### Table of minimum direct gap, lattice parameter b, formation energy and mean nearest-neighbour distance for crystals of space group Pm that contain oxygen

We calculated the minimum direct gap, lattice parameter b, formation energy and mean nearest-neighbour distance of 9 crystals of space group Pm that contain oxygen with vdW-DF-C09 in SIESTA. The results are collected in the table below.

| crystal | minimum direct gap (eV) | b (Å) | formation energy (eV/atom) | mean nearest-neighbour distance (Å) |
|---|---|---|---|---|
| Zn2CdSnO4 | 1.8 | 3.260 | -1.4998 | 2.0371 |
| MgZn2CdO4 | 0.9 | 3.356 | -1.8483 | 1.9872 |
| WMoO6 | 2.1 | 3.735 | -2.1844 | 1.7908 |
| TaNb2PO10 | 1.4 | 3.741 | -2.5387 | 1.7776 |
| TaNb2VO10 | 1.7 | 3.771 | -2.8041 | 1.8328 |
| Ta3VO10 | 1.6 | 3.784 | -2.8782 | 1.8542 |
| TaSbO5 | 1.4 | 3.838 | -2.0122 | 1.9388 |
| TaNb2SbO10 | 1.6 | 3.862 | -2.4384 | 1.9055 |
| TaNbO5 | 2.3 | 3.863 | -2.9165 | 1.9303 |

In general, the formation energy is lower where the lattice parameter b is larger, although there are exceptions. The tendency does not hold for TaSbO5 and TaNb2PO10. For TaSbO5, the lattice parameter b is 3.838 Å and the formation energy is -2.0122 eV/atom. For TaNb2PO10, they are 3.741 Å and -2.5387 eV/atom. So TaSbO5 has the larger lattice parameter b but the higher formation energy. Of all crystals in the table, TaNbO5 has the largest lattice parameter b and Zn2CdSnO4 the smallest.